## Calculated longitudinal speed of sound, Young's modulus, Poisson's ratio and transverse speed of sound of crystals that contain lead

We consider 8 crystals that contain lead. For each of them, longitudinal speed of sound, Young's modulus, Poisson's ratio and transverse speed of sound were calculated with SevenNet-l3i5, using SevenNet.

| crystal | longitudinal speed of sound (km/s) | Young's modulus (GPa) | Poisson's ratio | transverse speed of sound (km/s) |
|---|---|---|---|---|
| SiGe2PbO8 (P2) | 6.093 | 173.29 | 0.329 | 3.08 |
| MnAlPb (P4/nmm) | 3.029 | 74.00 | 0.173 | 1.91 |
| Nb3SnPb2O9 (P4/mmm) | 5.652 | 150.85 | 0.351 | 2.71 |
| ScTaPb2S6 (C2/m) | 3.981 | 57.83 | 0.354 | 1.89 |
| Mo3PbO8 (Immm) | 5.255 | 139.68 | 0.287 | 2.87 |
| TaPb2AsS6 (C2/m) | 3.681 | 43.99 | 0.380 | 1.62 |
| Ba2PbBiO6 (C2/m) | 4.530 | 111.38 | 0.319 | 2.34 |
| Pb2TeS (P4/mmm) | 2.966 | 50.94 | 0.289 | 1.62 |

The highest longitudinal speed of sound in the table belongs to SiGe2PbO8, at 6.093 km/s. The lowest belongs to Pb2TeS, at 2.966 km/s. There is a general trend between the transverse speed of sound and the longitudinal speed of sound. It is not strict, but a higher transverse speed of sound mostly means a higher longitudinal speed of sound. An example against the trend is MnAlPb compared with ScTaPb2S6. With 1.91 km/s against 1.89 km/s, MnAlPb has the higher transverse speed of sound. Its longitudinal speed of sound, however, is lower: 3.029 km/s against 3.981 km/s. We now average the longitudinal speed of sound over two groups. For the 4 crystals that contain oxygen, the mean is 5.383 km/s. For all others it is 3.414 km/s.